**Films with (100) faces that contain platinum: mean nearest-neighbour distance and density of states near the Fermi level**

Listed: mean nearest-neighbour distance and density of states near the Fermi level of 9 films with (100) faces that contain platinum. All values were calculated with LDA in VASP 6.6.1.

```json
[
  {"crystal": "Zr4ZnPt(100)", "crystal structure": "C2/m", "film": "10.7 Å", "mean nearest-neighbour distance (Å)": 2.758, "DOS within 0.2 eV of the Fermi level (states/eV per atom)": 1.146},
  {"crystal": "PdPt(100)", "crystal structure": "P4/nmm", "film": "4.1 Å", "mean nearest-neighbour distance (Å)": 2.619, "DOS within 0.2 eV of the Fermi level (states/eV per atom)": 2.516},
  {"crystal": "Zn3Al8In4Pt3(100)", "crystal structure": "–", "film": "9 Å, In at the surface", "mean nearest-neighbour distance (Å)": 2.555, "DOS within 0.2 eV of the Fermi level (states/eV per atom)": 0.484},
  {"crystal": "Zn3Al8Tl4Pt3(100)", "crystal structure": "–", "film": "9 Å, Tl at the surface", "mean nearest-neighbour distance (Å)": 2.554, "DOS within 0.2 eV of the Fermi level (states/eV per atom)": 0.458},
  {"crystal": "ZrPtSi2(100)", "crystal structure": "Pmn2_1", "film": "4.1 Å", "mean nearest-neighbour distance (Å)": 2.490, "DOS within 0.2 eV of the Fermi level (states/eV per atom)": 0.478},
  {"crystal": "Fe2CoNi2Pt(100)", "crystal structure": "–", "film": "12 Å, Pt at the surface", "mean nearest-neighbour distance (Å)": 2.400, "DOS within 0.2 eV of the Fermi level (states/eV per atom)": 1.335},
  {"crystal": "PdPtSi2(100)", "crystal structure": "Pmn2_1", "film": "7.1 Å", "mean nearest-neighbour distance (Å)": 2.365, "DOS within 0.2 eV of the Fermi level (states/eV per atom)": 0.383},
  {"crystal": "NiPt2IrSi4(100)", "crystal structure": "–", "film": "7 Å, Ni at the surface", "mean nearest-neighbour distance (Å)": 2.290, "DOS within 0.2 eV of the Fermi level (states/eV per atom)": 0.385},
  {"crystal": "NiPtSi2(100)", "crystal structure": "Pmn2_1", "film": "7.0 Å", "mean nearest-neighbour distance (Å)": 2.288, "DOS within 0.2 eV of the Fermi level (states/eV per atom)": 0.401}
]
```

The mean nearest-neighbour distance of Zr4ZnPt(100), 2.758 Å, is the largest mean nearest-neighbour distance in the table. At the other end stands NiPtSi2(100) with 2.288 Å. The density of states near the Fermi level and the mean nearest-neighbour distance tend to increase together. Against the tendency, the mean nearest-neighbour distance of Fe2CoNi2Pt(100) is smaller than that of Zn3Al8In4Pt3(100) (2.400 Å against 2.555 Å), although Fe2CoNi2Pt(100) has the higher density of states near the Fermi level (1.335 states/eV per atom against 0.484 states/eV per atom).